**Calculated maximum atomic spin moments of crystals that contain nitrogen**

The table below gives the maximum atomic spin moments of 11 crystals that contain nitrogen, calculated with PBE+U in VASP. The column for mean atomic mass requires no calculation, since it follows from the formula.

```
crystal               max. spin moment of an atom (μB)  mean atomic mass (u)
Gd3NCl6 (P-1)                                      6.9                    70
Gd2Br3N (P-1)                                      6.9                    95
LaGdW2N6 (Amm2)                                    6.8                    75
Gd2Ge3N4O3 (P-42_1m)                               6.8                    53
Gd2Si3N4O3 (P-42_1m)                               6.8                    42
Eu2BIN2 (P2_1/m)                                   6.7                    78
NaMnNO4 (Pnma)                                     4.6                    22
Li2MnN2O8 (P4bm)                                   2.8                    17
KNiN3O9 (P-6c2)                                    1.8                    20
LiNiNO4 (Pnma)                                     1.8                    21
V2CdN2O10 (Fdd2)                                   1.1                    27
```

The mean atomic mass and the maximum atomic spin moment tend to rise together: crystals with a higher mean atomic mass mostly show a larger maximum atomic spin moment. For V2CdN2O10 and Li2MnN2O8 the tendency is reversed. The mean atomic mass is 27 u for V2CdN2O10 and 17 u for Li2MnN2O8, while the maximum atomic spin moment is 1.1 μB and 2.8 μB, so that the maximum atomic spin moment of V2CdN2O10 is smaller despite its higher mean atomic mass. Comparing Eu2BIN2 with Gd3NCl6 gives a further counterexample: the mean atomic mass is 78 u for Eu2BIN2 and 70 u for Gd3NCl6, whereas the maximum atomic spin moment is 6.7 μB for Eu2BIN2 and 6.9 μB for Gd3NCl6, so the maximum atomic spin moment of Eu2BIN2 is smaller despite its higher mean atomic mass. Of the crystals in the table, 5 contain gadolinium. Their mean maximum atomic spin moment is 6.8 μB, while that of the others is 3.1 μB.